Listed are 9 films with (110) faces that contain phosphorus with their electron affinity and mean nearest-neighbour distance, as calculated in CP2K with PBE.

```json
[
  {"crystal": "YPbPSe(110)", "crystal structure": "P4/mmm", "film": "11.8 Å", "electron affinity (eV)": 3.31, "mean nearest-neighbour distance (Å)": 2.8434},
  {"crystal": "YPbPS(110)", "crystal structure": "P4/mmm", "film": "5.8 Å", "electron affinity (eV)": 2.92, "mean nearest-neighbour distance (Å)": 2.7530},
  {"crystal": "In2SbP(110)", "crystal structure": "–", "film": "9 Å, P at the surface", "electron affinity (eV)": 4.38, "mean nearest-neighbour distance (Å)": 2.6820},
  {"crystal": "In2AsP(110)", "crystal structure": "–", "film": "8 Å, As at the surface", "electron affinity (eV)": 3.81, "mean nearest-neighbour distance (Å)": 2.5657},
  {"crystal": "InP(110)", "crystal structure": "–", "film": "8 Å, P at the surface", "electron affinity (eV)": 3.98, "mean nearest-neighbour distance (Å)": 2.5457},
  {"crystal": "AlP(110)", "crystal structure": "zinc blende", "film": "15.6 Å", "electron affinity (eV)": 4.44, "mean nearest-neighbour distance (Å)": 2.3644},
  {"crystal": "In2PN(110)", "crystal structure": "–", "film": "8 Å, N at the surface", "electron affinity (eV)": 4.54, "mean nearest-neighbour distance (Å)": 2.2846},
  {"crystal": "BP(110)", "crystal structure": "zinc blende", "film": "19.2 Å", "electron affinity (eV)": 5.12, "mean nearest-neighbour distance (Å)": 1.9488},
  {"crystal": "Ge6P2N4O3(110)", "crystal structure": "–", "film": "9 Å, P at the surface", "electron affinity (eV)": 4.97, "mean nearest-neighbour distance (Å)": 1.8533}
]
```

The electron affinity ranged from 2.92 eV for YPbPS(110) to 5.12 eV for BP(110). Where the mean nearest-neighbour distance was larger, the electron affinity was mostly smaller. YPbPSe(110) and YPbPS(110) did not fit the tendency. YPbPSe(110) had the larger mean nearest-neighbour distance, 2.8434 Å against 2.7530 Å, and still the larger electron affinity, 3.31 eV against 2.92 eV.